Films that contain silicon: surface energy and mean nearest-neighbour distance

Below are 19 films that contain silicon with their surface energy and mean nearest-neighbour distance. The values come from calculations with MACE-MPA-0, run in MACE 0.3.16.

```
crystal          crystal structure    film  surface energy (J/m²)  mean nearest-neighbour distance (Å)
BaSi(001)                     Cmcm  10.2 Å                   0.48                                2.868
YAgSi(10-10)                 P-62m  12.0 Å                   1.46                                2.775
BaPdSiGe2(100)                I4mm   9.0 Å                   0.62                                2.698
Ta2Si(101)                  I4/mcm   9.7 Å                   2.51                                2.593
SiGe2Pb(100)                Pmn2_1   4.2 Å                   0.41                                2.568
W2MoSi5Ge(010)                  Cm   9.1 Å                   1.84                                2.551
Si2Ge3Pb(010)                 Imm2   6.1 Å                   0.82                                2.448
Pd2Si(10-10)                 P-62m  11.3 Å                   1.42                                2.446
PdPtSi2(100)                Pmn2_1   3.5 Å                   1.11                                2.416
CoPdSi2(001)                  P2_1   4.7 Å                   1.08                                2.377
ZrFe2Si2(100)               I4/mmm   7.6 Å                   2.28                                2.374
TiTaCo2Si2(100)             Pmn2_1   5.5 Å                   2.80                                2.351
Si9C(100)                     Imm2   7.3 Å                   1.12                                2.156
WSiC2(010)                  Pmn2_1  19.9 Å                   3.09                                1.900
Al2Ga2SiO8(001)               C2/m  14.9 Å                   1.38                                1.816
MgSiO3(11-20)                  R3c   4.9 Å                   0.83                                1.787
LaTaSi2O8(100)               I-4m2  10.3 Å                   0.44                                1.743
SiO2(100)                 I4_1/amd   5.3 Å                   0.99                                1.693
HfSiO4(110)                  F-43m  11.7 Å                   1.43                                1.678
```

No clear tendency connects the surface energy with the mean nearest-neighbour distance in these crystals. The largest value of the mean nearest-neighbour distance is 2.868 Å, for BaSi(001). The smallest is 1.678 Å, for HfSiO4(110).